GPAW calculations at the r2SCAN level gave the formation energies of the 8 crystals that contain copper listed here. The column for mean atomic mass is derived from the formula alone.

| crystal | structure | mean atomic mass (u) | formation energy (eV/atom) |
|---|---|---|---|
| In2Cu3Sb | Amm2 | 90.34 | 0.1415 |
| Cu3Ag9Sn4 | Pm | 102.27 | 0.0597 |
| CuAg5Sn2 | Pmm2 | 105.04 | 0.0581 |
| TiNb2NiCu6 | P4mm | 67.36 | 0.0103 |
| In4NiCu7 | P-3m1 | 80.23 | 0.0056 |
| Cu2Ag4AsPSe8 | C2 | 81.01 | −0.1470 |
| AlCu2Pt | R3m | 87.29 | −0.4356 |
| Ca2CuCl2O2 | I4/mmm | 35.23 | −2.3046 |

In2Cu3Sb has the highest formation energy in the table (0.1415 eV/atom), and Ca2CuCl2O2 has the lowest (−2.3046 eV/atom). The mean atomic mass tends to be higher where the formation energy is higher. TiNb2NiCu6 runs against this: its formation energy is higher than that of AlCu2Pt (0.0103 eV/atom against −0.4356 eV/atom), but its mean atomic mass is lower (67.36 u against 87.29 u).